# Formation energy and band gap for crystals that contain germanium

The calculations covered 18 crystals that contain germanium. They were done in ABINIT with PBE. The table records the formation energy and band gap for each.

<table>
<tr><th>crystal</th><th>structure</th><th>formation energy (eV/atom)</th><th>band gap (eV)</th></tr>
<tr><td>Si2GeN4</td><td>spinel</td><td>-0.672</td><td>3.035</td></tr>
<tr><td>SiGe</td><td>NiAs type</td><td>0.355</td><td>0.000</td></tr>
<tr><td>HfGeO4</td><td>Pc</td><td>-2.499</td><td>3.398</td></tr>
<tr><td>Zr4CdGeC2</td><td>P-6m2</td><td>-0.732</td><td>0.000</td></tr>
<tr><td>CaGe2</td><td>R-3m</td><td>-0.485</td><td>0.000</td></tr>
<tr><td>GeC4</td><td>R3m</td><td>0.806</td><td>0.769</td></tr>
<tr><td>ZrHfGe2O8</td><td>I-4</td><td>-2.529</td><td>3.978</td></tr>
<tr><td>Li4GeO4</td><td>Cmcm</td><td>-1.988</td><td>4.209</td></tr>
<tr><td>W5Si9Ge</td><td>Fmm2</td><td>-0.283</td><td>0.000</td></tr>
<tr><td>TiGe</td><td>P4/nmm</td><td>-0.423</td><td>0.000</td></tr>
<tr><td>CsGeCl3</td><td>R3m</td><td>-1.408</td><td>2.089</td></tr>
<tr><td>V12Si2GeSn</td><td>Fm-3</td><td>-0.324</td><td>0.000</td></tr>
<tr><td>SiGeN2O</td><td>Cc</td><td>-1.084</td><td>3.691</td></tr>
<tr><td>Hf3GeO8</td><td>C2/m</td><td>-2.939</td><td>2.329</td></tr>
<tr><td>SiGeSn2O8</td><td>I-4</td><td>-1.701</td><td>1.389</td></tr>
<tr><td>Ti2Pt2SiGe</td><td>P-4m2</td><td>-0.916</td><td>0.872</td></tr>
<tr><td>HfGeO4</td><td>Pnc2</td><td>-2.475</td><td>3.193</td></tr>
<tr><td>Cr3GeN</td><td>R-3m</td><td>-0.214</td><td>0.000</td></tr>
</table>

Formation energy and band gap tended to move in opposite directions. A higher formation energy usually came with a smaller band gap. GeC4 went against this. Its formation energy was higher than that of Zr4CdGeC2 (0.806 eV/atom against -0.732 eV/atom). Yet its band gap was larger: 0.769 eV against 0.000 eV.